## Debye temperature and elastic constant C33 of crystals that contain tellurium

The table below lists Debye temperature and elastic constant C33 for 19 crystals that contain tellurium. These are calculated values, obtained with PET-OMAD-S using UPET 0.3.1.

```
crystal       structure  elastic Debye temperature (K)  C33 (GPa)
ZnPtTeSe         P4/mmm                            226      205.1
NaSc2CuTe4       P4/mmm                            244      136.2
Mg5TeS4            I4/m                            453      124.2
Mg8TeSe4S3         R-3m                            403      117.1
Be2TeSe           I-42d                            369      108.1
Cd3SnTe4         P4/mmm                            193      102.3
Cd2TeS             R-3m                            215       91.0
Zn3Cd2Te3Se2        R3m                            200       87.5
Zn4CdTe5            R3m                            205       86.8
ZnPb2Te2S         P-3m1                            184       84.6
Hg2TeSe             R3m                            132       73.8
In2CuAsTe2        I-4m2                            200       66.4
HgCdTe2            P3m1                            135       66.2
HgCdTe2             R3m                            128       60.8
ZnHg2Te3          I-4m2                            150       56.6
HgCdTe2           P-4m2                            132       46.7
NaLiHgTe2         P-4m2                            159       45.2
Rb2HgSnTe4        I-42m                            122       38.2
KNaHgTe2          P-4m2                            113       30.4
```

In most cases, a crystal whose elastic constant C33 is higher also has a Debye temperature that is higher. Hg2TeSe goes against this. Its elastic constant C33 is higher than that of NaLiHgTe2 (73.8 GPa against 45.2 GPa), yet its Debye temperature is lower (132 K against 159 K). It is worth remembering that a calculation of this type cannot say whether a crystal can be made. Some of the ones listed here exist only on paper.